Maximum gap near the Fermi level, change in volume per atom and distance to the site's neighbours of point defects in crystals that contain sulfur

Below are calculated maximum gap near the Fermi level, change in volume per atom and distance to the site's neighbours for 14 point defects in crystals that contain sulfur. Method: PBEsol, program: VASP.

```
crystal    crystal structure                      defect  max. gap near the Fermi level (eV)  change in volume (%)  mean distance to neighbours (Å)
Pb5Se2S3                R-3m                      20% Ag                               0.394                 -7.83                            2.716
SnS2                   Fd-3m                      25% Al                               0.730                 -5.76                            2.421
CsHSO4                P2_1/c   K-doped, cell of 28 atoms                               5.596                 -3.28                            3.207
Sn2SeS3                 Imm2  Al-doped, cell of 24 atoms                               0.278                 -2.81                            2.501
Zr3HfS8                   Pm  Ta-doped, cell of 24 atoms                               0.744                 -1.89                            2.525
TaCu3Se3S                R3m  Sn-doped, cell of 32 atoms                               1.263                 -0.60                            2.541
MgHgS2                  P3m1                    11.1% Ga                               0.766                 -0.44                            2.313
ZnS                   P6_3mc                     5.56% P                               1.799                  0.15                            2.297
SrAgSF                P4/nmm  Bi-doped, cell of 32 atoms                               1.435                  0.29                            2.672
Zn4HgS5                  R3m  As-doped, cell of 30 atoms                               0.492                  0.68                            2.482
In2S3                     Cc                      25% Mg                               0.864                  1.03                            2.453
AlInS3                   R3c  Pb-doped, cell of 30 atoms                               0.696                  1.16                            2.770
MgZnCdS3                P3m1  Br-doped, cell of 24 atoms                               0.724                  2.36                            2.773
Hg4TeS3                P-4m2                    12.5% Bi                               0.355                  4.66                            2.719
```

The distance to the site's neighbours runs from 2.297 Å for ZnS with 5.56% P up to 3.207 Å for K-doped CsHSO4. Within this table, knowing the distance to the site's neighbours doesn't help much in guessing the change in volume per atom. The distance to the site's neighbours hardly differs between SnS2 with 25% Al (2.421 Å) and In2S3 with 25% Mg (2.453 Å), yet the change in volume per atom does: -5.76 % against 1.03 %.